In the table below, 6 crystals of four elements are listed together with their degree of spin polarisation near the Fermi level, maximum atomic spin moment and density of states near the Fermi level, which were calculated with vdW-DF-cx using VASP. The geometries were taken from an earlier relaxation with r2SCAN. The mean atomic mass is included for reference. It is obtained from the formula, not from the calculations.

| crystal | degree of spin polarisation (%) | max. spin moment of an atom (μB) | mean atomic mass (u) | DOS within 0.2 eV of the Fermi level (states/eV per atom) |
|---|---|---|---|---|
| CoCu2PbSe4 (I-42m) | 9.31 | 1.847 | 89 | 0.6 |
| HfTiCrN3 (Imm2) | 19.88 | 2.298 | 53 | 0.4 |
| CoCu2SnSe4 (I-42m) | 51.37 | 2.023 | 78 | 0.4 |
| TiCoCu2Se4 (I-42m) | 89.58 | 2.065 | 69 | 0.5 |
| Sr2HfRuO6 (C2/m) | 93.91 | 1.379 | 55 | 0.3 |
| HfCoCu2Se4 (I-42m) | 96.19 | 2.102 | 85 | 0.3 |

Taken together, the 3 crystals that contain hafnium give a mean density of states near the Fermi level of 0.3 states/eV per atom, the remaining ones a mean of 0.5 states/eV per atom. Crystals with a higher density of states near the Fermi level mostly have a lower degree of spin polarisation near the Fermi level. An exception is found in TiCoCu2Se4 and HfTiCrN3: TiCoCu2Se4 has the higher density of states near the Fermi level of the two (0.5 states/eV per atom against 0.4 states/eV per atom), yet its degree of spin polarisation near the Fermi level is higher than that of HfTiCrN3 (89.58 % against 19.88 %).